## Crystals of three elements: calculated effective hole mass and effective electron mass

The table below lists the effective hole mass and effective electron mass of 8 crystals of three elements, which I calculated with revTPSS in VASP. The geometries come from an earlier relaxation with r2SCAN.

| crystal | structure | hole mass (mₑ) | electron mass (mₑ) |
|---|---|---|---|
| ZrSiC2 | P3m1 | 0.282 | 0.3 |
| HfSiO4 | I4_1md | 1.695 | 1.3 |
| ScTaO4 | I4_1/a | 1.681 | 1.6 |
| Zn5Te4Se | R3m | 0.219 | 0.1 |
| Zn2TeSe | I-42d | 0.257 | 0.1 |
| SnSiO4 | P321 | 1.504 | 0.5 |
| Cd5Te4Se | R3m | 0.180 | 0.1 |
| HfSn3O8 | C2/m | 1.501 | 0.3 |

The effective hole mass ranges from 0.180 mₑ for Cd5Te4Se to 1.695 mₑ for HfSiO4. In general, a larger effective electron mass goes with a larger effective hole mass in this set, with some exceptions.

Not every crystal fits. Compared with HfSiO4, ScTaO4 has a larger effective electron mass (1.6 mₑ versus 1.3 mₑ) but a smaller effective hole mass (1.681 mₑ versus 1.695 mₑ). Crystals that contain oxygen (4 of them) average 1.595 mₑ in effective hole mass, while the remaining ones average 0.234 mₑ.